# A table of degree of spin polarisation near the Fermi level, lattice parameter a and net spin moment per atom for crystals of space group P4/mmm that contain nickel

Collected here are the degree of spin polarisation near the Fermi level, lattice parameter a and net spin moment per atom of 6 crystals of space group P4/mmm that contain nickel, as obtained from WC calculations in GPAW.

```
crystal  degree of spin polarisation (%)   a (Å)  net moment per atom (μB)
FeNiPt2                            27.83  2.6882                     0.990
FeNi                               28.05  2.4775                     1.571
FeNiAu2                            45.16  2.8067                     0.798
CaNiO2                             50.24  3.7438                     0.101
NbCo2Ni                            51.15  3.6522                     0.185
NiAg                               55.61  2.7049                     0.140
```

- With 3.7438 Å, CaNiO2 shows the largest lattice parameter a of the set, whereas FeNi, at 2.4775 Å, shows the smallest lattice parameter a.
- On the whole, a larger net spin moment per atom goes with a smaller lattice parameter a in this table.
- Against this trend, FeNiAu2 has a larger net spin moment per atom than NiAg (0.798 μB and 0.140 μB), but a lattice parameter a that is larger, 2.8067 Å as opposed to 2.7049 Å.
- The 3 crystals that contain iron have a mean lattice parameter a of 2.6575 Å, the others one of 3.3670 Å.